### Outward shift of the neighbours, maximum shift of a host atom and defect formation energy of ruthenium vacancies

We begin with a table of 15 ruthenium vacancies and their outward shift of the neighbours, maximum shift of a host atom and defect formation energy. The values come from calculations with PET-OMat-S, carried out in UPET 0.3.1.

```
crystal      crystal structure                                      defect  mean outward shift of neighbours (Å)  max. shift of a host atom (Å)  defect formation energy (eV)
ThRu2Ge2                I4/mmm                Ru vacancy, cell of 24 atoms                                 −0.25                           0.25                         1.239
ZrNiRuSi2                I-4m2                Ru vacancy, cell of 24 atoms                                 −0.24                           0.24                         1.199
RuSi                     P2_13                Ru vacancy, cell of 31 atoms                                 −0.07                           0.17                         0.198
NbAlRu2                 P4/mmm                Ru vacancy, cell of 31 atoms                                 −0.03                           0.08                         2.346
Ta6NbCu2Ru5                 Pm  Ru vacancy (site 1 of 5), cell of 27 atoms                                 −0.03                           0.52                         2.318
ZnRuB4                    Pmm2                Ru vacancy, cell of 23 atoms                                 −0.02                           0.25                         2.924
Pt3Ru5                    Pmm2  Ru vacancy (site 4 of 5), cell of 31 atoms                                 −0.02                           0.09                         1.794
Pt2Ru                     Immm                Ru vacancy, cell of 26 atoms                                 −0.02                           0.08                         0.903
GaRu                 CsCl type                Ru vacancy, cell of 31 atoms                                 −0.01                           0.01                         0.421
HgRu2Si                 P4/mmm                Ru vacancy, cell of 31 atoms                                 −0.01                           0.29                         0.455
Ru                         hcp                Ru vacancy, cell of 35 atoms                                 −0.01                           0.03                         2.780
Ru6WMo                   P-6m2  Ru vacancy (site 2 of 2), cell of 23 atoms                                 −0.01                           0.04                         2.545
RuSe2                     Pa-3                Ru vacancy, cell of 23 atoms                                  0.04                           0.05                         0.465
BaRuO3                P6_3/mmc                Ru vacancy, cell of 39 atoms                                  0.17                           0.35                         1.184
RuO2                  P4_2/mnm                Ru vacancy, cell of 23 atoms                                  0.19                           0.25                         2.797
```

The outward shift of the neighbours ranges from −0.25 Å for the Ru vacancy in ThRu2Ge2 to 0.19 Å for the Ru vacancy in RuO2. In this table the outward shift of the neighbours and the maximum shift of a host atom show no clear relation to each other. Among the crystals, 3 contain silicon. Their mean outward shift of the neighbours is −0.11 Å, against 0.00 Å for the other crystals.

Here we consider neutral defects only, and the energies assume that atoms are exchanged with the pure elements.